## Minimum direct gaps across crystals of three elements

I ran 13 crystals of three elements through VASP at the HLE17 level. The table gives their minimum direct gaps. The structures were relaxed with HSE06 before these calculations. The mean atomic mass follows from the formula alone. The calculations don't give it.

| crystal | minimum direct gap (eV) | mean atomic mass (u) |
|---|---|---|
| Ag2MoO4 (spinel) | 3.395 | 54 |
| CsPbI3 (Cmcm) | 3.145 | 144 |
| LaNbO4 (C2/c) | 3.126 | 49 |
| ScBN2 (P3m1) | 2.655 | 21 |
| K2PtCl6 (Fm-3m) | 2.222 | 54 |
| MgSiAs2 (I-42d) | 1.893 | 51 |
| Au2MoO4 (spinel) | 1.830 | 79 |
| Bi2SeO2 (I4/mmm) | 1.707 | 106 |
| SrZrN2 (R-3m) | 1.296 | 52 |
| GaAlAs2 (P3m1) | 1.101 | 62 |
| LaYO3 (cubic perovskite) | 0.943 | 55 |
| AlInAs2 (P3m1) | 0.633 | 73 |
| AlBAs2 (P3m1) | 0.372 | 47 |

For minimum direct gap, Ag2MoO4 is at the top with 3.395 eV. AlBAs2 is at the bottom with 0.372 eV. I see no clear link between minimum direct gap and mean atomic mass in this table. The 3 crystals that contain aluminium have a mean minimum direct gap of 0.702 eV. The others average 2.221 eV. Compare CsPbI3 and LaNbO4. Their minimum direct gaps are close, 3.145 eV and 3.126 eV. Their mean atomic masses, 144 u and 49 u, are clearly apart.